## Overview of shear modulus, c-axis Drude plasma energy, product of resistivity and mean free path and minimum optical phonon frequency in crystals of space group I4mm

For this table we calculated the shear modulus, c-axis Drude plasma energy, product of resistivity and mean free path and minimum optical phonon frequency of 9 crystals of space group I4mm, using r2SCAN as implemented in the unnamed plane-wave code.

```json
[
  {"crystal": "ScIrSi3", "shear modulus (GPa)": 46, "c-axis Drude plasma energy (eV)": 3.9, "resistivity × mean free path (×10⁻¹⁶ Ω m²)": 19.6, "min. optical phonon at Γ (cm⁻¹)": 88.50},
  {"crystal": "HfTi2C2N", "shear modulus (GPa)": 203, "c-axis Drude plasma energy (eV)": 5.3, "resistivity × mean free path (×10⁻¹⁶ Ω m²)": 12.9, "min. optical phonon at Γ (cm⁻¹)": 181.86},
  {"crystal": "TiAlAg", "shear modulus (GPa)": 63, "c-axis Drude plasma energy (eV)": 3.5, "resistivity × mean free path (×10⁻¹⁶ Ω m²)": 16.0, "min. optical phonon at Γ (cm⁻¹)": 130.31},
  {"crystal": "TiAlIr", "shear modulus (GPa)": 85, "c-axis Drude plasma energy (eV)": 3.9, "resistivity × mean free path (×10⁻¹⁶ Ω m²)": 15.0, "min. optical phonon at Γ (cm⁻¹)": 181.88},
  {"crystal": "Ti2VC2N", "shear modulus (GPa)": 212, "c-axis Drude plasma energy (eV)": 3.9, "resistivity × mean free path (×10⁻¹⁶ Ω m²)": 9.5, "min. optical phonon at Γ (cm⁻¹)": 236.43},
  {"crystal": "Ti2NbC2N", "shear modulus (GPa)": 208, "c-axis Drude plasma energy (eV)": 5.2, "resistivity × mean free path (×10⁻¹⁶ Ω m²)": 9.3, "min. optical phonon at Γ (cm⁻¹)": 208.71},
  {"crystal": "LaGa3Rh", "shear modulus (GPa)": 32, "c-axis Drude plasma energy (eV)": 4.0, "resistivity × mean free path (×10⁻¹⁶ Ω m²)": 12.0, "min. optical phonon at Γ (cm⁻¹)": 70.21},
  {"crystal": "TiAlCu", "shear modulus (GPa)": 70, "c-axis Drude plasma energy (eV)": 4.5, "resistivity × mean free path (×10⁻¹⁶ Ω m²)": 12.4, "min. optical phonon at Γ (cm⁻¹)": 188.90},
  {"crystal": "TiAlRu", "shear modulus (GPa)": 93, "c-axis Drude plasma energy (eV)": 2.2, "resistivity × mean free path (×10⁻¹⁶ Ω m²)": 33.2, "min. optical phonon at Γ (cm⁻¹)": 223.35}
]
```

On the whole, shear modulus and minimum optical phonon frequency rise together here: a higher shear modulus usually comes with a higher minimum optical phonon frequency. An example that goes the other way: the shear modulus of HfTi2C2N (203 GPa) is higher than that of TiAlCu (70 GPa), and still HfTi2C2N has a lower minimum optical phonon frequency, 181.86 cm⁻¹ compared with 188.90 cm⁻¹. The mean minimum optical phonon frequency is 209.00 cm⁻¹ for the 3 crystals that contain carbon and 147.19 cm⁻¹ for all the others.